## Band gaps for a set of crystals of space group C2

Calculated with PBEsol in GPAW 26.7.0, the band gaps of 14 crystals of space group C2 are collected in the table below. All geometries come from an earlier relaxation with PBE. No calculation is behind the mean atomic mass. It is fixed by the formula.

```
crystal,band gap (eV),mean atomic mass (u)
YScSi2O7,4.6,27.46
HfTiSi2Ge2,0.0,71.30
SiO2,5.7,20.03
Al8CoCu3,0.0,38.79
CdHg2Te3,0.7,149.40
ScGaSi2O7,3.9,25.71
Al2Ga2As3N,0.3,54.02
Li2AlInW4O16,2.9,47.79
HfNbSi2Ge2,0.0,78.80
AlGa2P3O12,4.6,25.07
LuScSi2O7,4.6,35.28
Ti3Al4W9,0.0,119.13
LaScSi2O7,4.5,32.00
AlInN2O8,3.1,24.82
```

- Band gap and mean atomic mass tend to move in opposite directions here, with some exceptions.
- Compare LuScSi2O7 with AlInN2O8. The band gap of LuScSi2O7 is larger (4.6 eV against 3.1 eV), yet its mean atomic mass (35.28 u) is higher than that of AlInN2O8 (24.82 u).
- Likewise, CdHg2Te3 shows a larger band gap than Al8CoCu3 (0.7 eV vs. 0.0 eV), while its mean atomic mass is higher (149.40 u vs. 38.79 u).
- Mean band gap: 4.2 eV for the 8 crystals that contain oxygen, 0.2 eV for all others.

Band gaps calculated with PBEsol are usually smaller than measured ones.